**Calculated band gap, density and net spin moment per atom for crystals of space group R-3**

I ran r2SCAN calculations in VASP 6.6.1 for 16 crystals of space group R-3, and the table gives their band gap, density and net spin moment per atom.

```
crystal    band gap (eV)  density (g/cm³)  net moment per atom (μB)
Sr2LaRuO6            1.1             5.74                      0.30
VCrF6                1.1             3.79                      0.62
CoNiO3               0.0             6.29                      0.20
Mn3TeO6              0.6             5.33                      1.50
MnSiO3               3.6             4.60                      0.00
La2FeBiO6            0.7             7.32                      0.50
MnFeBi2O6            0.0             8.69                      0.71
MgMn4S6              0.0             3.75                      0.17
MnSnO3               1.0             6.10                      0.00
Ba2LaRuO6            1.0             6.47                      0.30
TiNiO3               2.1             5.12                      0.40
Ca2LaRuO6            1.2             4.91                      0.30
NiSnO3               1.8             6.73                      0.00
CuSnO3               0.0             6.79                      0.20
LaFe2BiO6            1.1             6.16                      1.00
Mn3WO6               1.1             6.23                      1.50
```

I split the table into the 3 crystals that contain tin and the others. The mean net spin moment per atom is 0.07 μB in the first group and 0.58 μB in the second. I see no clear connection between the net spin moment per atom and the density of these crystals.